Status of the density of states near the Fermi level, Debye temperature and elastic constant C11 calculations for crystals of space group R-3m

In this round I calculated density of states near the Fermi level, Debye temperature and elastic constant C11 for 9 crystals of space group R-3m using the unnamed code with HSE06, and I list the values here.

| crystal | DOS within 0.2 eV of the Fermi level (states/eV per atom) | elastic Debye temperature (K) | C11 (GPa) |
|---|---|---|---|
| Gd2C | 0.38 | 219 | 140.93 |
| Lu2C | 0.29 | 275 | 199.58 |
| HfZn3Ga3 | 0.22 | 321 | 177.04 |
| Y2C | 0.57 | 331 | 163.36 |
| PdIrO2 | 0.11 | 350 | 293.16 |
| Hf2AlN | 0.29 | 405 | 316.97 |
| Ti3Co4Pt | 0.45 | 419 | 367.09 |
| Ti3Co4Cu | 0.37 | 428 | 341.92 |
| Ti3N2 | 0.26 | 821 | 471.71 |

Of the crystals in the table, Y2C has the highest density of states near the Fermi level (0.57 states/eV per atom) and PdIrO2 the lowest density of states near the Fermi level (0.11 states/eV per atom). As far as these results go, there is no clear link between density of states near the Fermi level and elastic constant C11. For the 3 entries that contain carbon, I get a mean density of states near the Fermi level of 0.41 states/eV per atom. The other crystals give a mean of 0.28 states/eV per atom.